# Crystals that contain hydrogen: band gaps

Calculated band gaps of 8 crystals that contain hydrogen. Method HSE06, program VASP. The mean atomic mass is not calculated but taken from the formula.

| crystal | structure | band gap (eV) | mean atomic mass (u) |
|---|---|---|---|
| MgH2 | rutile | 5.0 | 9 |
| GeH | P-3m1 | 1.6 | 37 |
| CsH | rock salt | 3.2 | 67 |
| CsH | CsCl type | 3.6 | 67 |
| CsH | zinc blende | 3.8 | 67 |
| NaH | P6_3/mmc | 4.3 | 12 |
| H4CN2O | P-42_1m | 6.6 | 8 |
| NaH | NiAs type | 4.5 | 12 |

Band gap ranges from 1.6 eV for GeH to 6.6 eV for H4CN2O. Mostly, a crystal with a larger band gap has a lower mean atomic mass. For CsH (CsCl type) the band gap is larger than for GeH (3.6 eV, 1.6 eV), but the mean atomic mass is higher (67 u, 37 u).